Crystals with the antifluorite structure: effective electron mass and band gap

Calculated values of effective electron mass and band gap follow for 7 crystals with the antifluorite structure. Method: PBEsol+SOC. Program: FLEUR. Geometry relaxation was done with a different method, PBEsol, before these calculations.

```
crystal  electron mass (mₑ)  band gap (eV)
Na2Te                 0.203            1.8
Na2Se                 0.225            1.9
Na2S                  0.281            2.4
Na2O                  0.319            2.0
Li2Te                 0.348            2.1
Li2S                  0.392            3.2
Li2O                  0.508            4.9
```

The trend is positive. Crystals whose effective electron mass is larger usually show a larger band gap. Na2O and Na2S go against this. Na2O has the larger effective electron mass (0.319 mₑ against 0.281 mₑ), yet its band gap is smaller: 2.0 eV against 2.4 eV. Moving down the group in Na2O 0.319 mₑ, Na2S 0.281 mₑ, Na2Se 0.225 mₑ, Na2Te 0.203 mₑ, the effective electron mass decreases every time. For crystals that contain sodium (4 of them), the average effective electron mass is 0.257 mₑ. For the others it is 0.416 mₑ. The effective electron mass of Li2O is the largest in the set (0.508 mₑ). The effective electron mass of Na2Te is the smallest (0.203 mₑ).